### Mean nearest-neighbour distance and density of crystals that contain nickel

For 18 crystals that contain nickel I computed the mean nearest-neighbour distance and density with AM05 in VASP, and the results are collected in the table below.

```
crystal        structure  mean nearest-neighbour distance (Å)  density (g/cm³)
NiPtGe            P4/nmm                                 2.39            13.50
AlNiAgPt           F-43m                                 2.63            11.58
Mn2Ni5Pt          P4/mmm                                 2.49            10.88
In4NiCu7           P-3m1                                 2.61             9.30
Ni2C              I4/mcm                                 2.06             8.54
Ni2B              I4/mcm                                 2.10             8.40
CeNi2Ge2          I4/mmm                                 2.50             8.37
CoNiSiGe            Pmm2                                 2.35             7.74
TiNiSb      half-Heusler                                 2.54             7.51
V6CoNi              Pm-3                                 2.36             7.23
NiMoSi      half-Heusler                                 2.39             7.19
TiNi           CsCl type                                 2.57             6.77
Al3Ni2Ru          P4/mmm                                 2.51             6.76
TiAl2CoNi2          Amm2                                 2.46             6.38
AlNi              P4/mmm                                 2.48             6.07
Al6CoNi3            P3m1                                 2.41             4.91
CaNi2Si2          I4/mmm                                 2.44             4.77
Al2NiS4             C2/m                                 2.35             3.59
```

The mean nearest-neighbour distance spans from 2.06 Å for Ni2C up to 2.63 Å for AlNiAgPt. Comparing the density with the mean nearest-neighbour distance row by row, no consistent pattern shows up.